The table lists distance to the site's neighbours and change in volume per atom for 11 point defects in crystals that contain oxygen, calculated with SevenNet-l3i5 in SevenNet.

| crystal | crystal structure | defect | mean distance to neighbours (Å) | change in volume (%) |
|---|---|---|---|---|
| Ta2O5 | Cmmm | Si-doped, cell of 28 atoms | 1.7497 | 1.9 |
| Na3VO4 | I-42m | Hf-doped, +2.4% biaxial strain in the (001) plane, cell of 32 atoms | 1.9610 | 2.4 |
| MgAlGaO4 | Imma | Cu-doped, cell of 28 atoms | 1.9894 | -0.2 |
| Zr2HfTiO8 | P2 | N-doped, cell of 48 atoms | 2.0083 | 0.5 |
| MgZnO2 | P3m1 | 12.5% N | 2.0525 | 0.5 |
| ScAlCu2O4 | P2/m | 25% Cd | 2.0774 | 3.2 |
| RhRuO4 | P2_1/c | 6.25% As | 2.1855 | 4.1 |
| NbO2 | I4_1/a | Sb-doped, cell of 24 atoms | 2.2103 | 2.7 |
| Al4Bi2O9 | Pbam | S-doped, cell of 30 atoms | 2.3002 | 3.4 |
| MgO | rock salt | P-doped, cell of 32 atoms | 2.3176 | 5.9 |
| SiO2 | C2/c | 4.17% Br | 2.3445 | 7.8 |

A larger distance to the site's neighbours mostly goes with a larger change in volume per atom in this table. The tendency does not hold for MgZnO2 with 12.5% N compared with Hf-doped Na3VO4. With distance to the site's neighbours values of 2.0525 Å and 1.9610 Å, their changes in volume per atom are 0.5 % and 2.4 %, so the change in volume per atom of MgZnO2 with 12.5% N is smaller. SiO2 with 4.17% Br has the largest distance to the site's neighbours, at 2.3445 Å. Si-doped Ta2O5 has the smallest, at 1.7497 Å.